Crystals of three elements and their calculated shear modulus, formation energy and transverse speed of sound

Unnamed-code calculations at the HSE06 level were carried out for 8 crystals of three elements, and the resulting shear modulus, formation energy and transverse speed of sound are tabulated below.

```
crystal   structure  shear modulus (GPa)  formation energy (eV/atom)  transverse speed of sound (km/s)
TiNbAl2      P4/mmm                 81.1                     −0.4266                             4.044
Y3Zn2Cu      P4/mmm                 34.0                     −0.3427                             2.451
SrIrAs     P6_3/mmc                 37.8                     −0.7413                             2.114
Al2CdTe4      P-42m                 17.3                     −0.5873                             1.882
Sr2MnO3        Immm                 63.1                     −2.4226                             3.483
InIrO4       I4_1md                 72.2                     −0.9140                             2.860
AgGaS2         P3m1                 16.1                     −0.4807                             1.744
PdPtSi2      Pmn2_1                 79.1                     −0.7352                             2.806
```

Where the transverse speed of sound is higher, the shear modulus is, as a rule, higher too. This tendency is not followed by Sr2MnO3 and PdPtSi2. Although Sr2MnO3 has the higher transverse speed of sound (3.483 km/s against 2.806 km/s), its shear modulus is lower (63.1 GPa against 79.1 GPa). Among the crystals listed, TiNbAl2 has the highest transverse speed of sound, at 4.044 km/s, and AgGaS2 the lowest, at 1.744 km/s.